Maximum zone-centre phonon frequency without LO shift, mean nearest-neighbour distance and minimum optical phonon frequency of crystals of space group I4/mmm that contain silicon

For this part of the report we calculated the maximum zone-centre phonon frequency without LO shift, mean nearest-neighbour distance and minimum optical phonon frequency of 10 crystals of space group I4/mmm that contain silicon using PBEsol in GPAW 26.7.0, and the results are collected in the table.

```
crystal,"max. phonon at Γ, no LO shift (cm⁻¹)",mean nearest-neighbour distance (Å),min. optical phonon at Γ (cm⁻¹)
LuRu2Si2,433.1,2.51,107
LaRu2Si2,398.7,2.55,124
Re2Si,343.8,2.55,165
ZrTi2Si2,511.9,2.52,168
ZrV2Si2,511.0,2.47,172
ZrCo2Si2,519.7,2.36,174
WSi2,447.8,2.60,262
TaSi2,349.8,2.67,269
NbSi2,337.4,2.67,270
VSi2,402.2,2.55,306
```

Most of the time, the crystals whose maximum zone-centre phonon frequency without LO shift is higher are the ones whose mean nearest-neighbour distance is smaller. One case that goes against this is WSi2 compared with LaRu2Si2. With a maximum zone-centre phonon frequency without LO shift of 447.8 cm⁻¹ against 398.7 cm⁻¹, WSi2 has the higher maximum zone-centre phonon frequency without LO shift, but its mean nearest-neighbour distance of 2.60 Å is larger than the 2.55 Å of LaRu2Si2.